The table below collects the calculated volume per atom and density of 18 crystals of the CsCl type, obtained with r2SCAN in the unnamed plane-wave code. Unlike the other columns, the mean atomic mass comes from the formula, not from the calculations.

```
crystal  volume per atom (Å³)  density (g/cm³)  mean atomic mass (u)
LaTl                    31.46             9.06                171.64
NiSb                    16.91             8.86                 90.23
CdTe                    26.60             7.49                120.00
TiAs                    16.14             6.32                 61.39
AlCu                    12.94             5.81                 45.26
SrO                     14.94             5.76                 51.81
AlFe                    12.42             5.54                 41.41
BaS                     28.18             4.99                 84.70
TiP                     14.48             4.52                 39.42
CaSe                    24.01             4.12                 59.52
TiAl                    15.95             3.90                 37.42
CaO                     12.23             3.81                 28.04
MgO                      9.02             3.71                 20.15
RbZn                    41.30             3.03                 75.42
SrMg                    36.97             2.51                 55.96
MgB                     12.02             2.43                 17.56
KCl                     26.80             2.31                 37.27
LiCl                    17.51             2.01                 21.20
```

In general, a higher mean atomic mass goes together with a higher density, though not in every case. One exception is RbZn: its mean atomic mass is higher than that of AlFe (75.42 u against 41.41 u), yet its density, 3.03 g/cm³, is lower than that of AlFe, 5.54 g/cm³. Although the atoms of RbZn are heavier than those of AlFe, each occupies more space, 41.30 Å³ against 12.42 Å³, and this makes RbZn the less dense crystal. Of the crystals listed, LaTl has the highest density, 9.06 g/cm³, and LiCl the lowest, 2.01 g/cm³.